The data cover 7 films that contain silicon. For each one the table gives the ionisation energy and band gap. We calculated them with LDA, using SIESTA. The structures used here come from an earlier relaxation with PBEsol.

| crystal | crystal structure | film | ionisation energy (eV) | band gap (eV) |
|---|---|---|---|---|
| TiSiC2(11-20) | R3m | 7.9 Å | 4.24 | 0.6 |
| Si5Sn(100) | I-4m2 | 7.9 Å, H-capped | 4.54 | 0.8 |
| Si3Ge2Sn(100) | Imm2 | 4.0 Å, H-capped | 4.83 | 1.5 |
| Si3Ge(11-20) | P3m1 | 7.7 Å, H-capped | 4.92 | 1.6 |
| MgSiP2(010) | Pna2_1 | 12.1 Å | 5.61 | 1.6 |
| Y2Si2O7(110) | C2/m | 5.4 Å | 6.31 | 3.7 |
| SiO2(100) | Pna2_1 | 10.2 Å | 7.23 | 2.3 |

The ionisation energy is highest for SiO2(100) and lowest for TiSiC2(11-20). The values are 7.23 eV and 4.24 eV. Sorting by ionisation energy roughly sorts by band gap too. Crystals with a higher ionisation energy mostly have a larger band gap. Compare SiO2(100) and Y2Si2O7(110). SiO2(100) has the higher ionisation energy, 7.23 eV against 6.31 eV. But its band gap is smaller, 2.3 eV against 3.7 eV.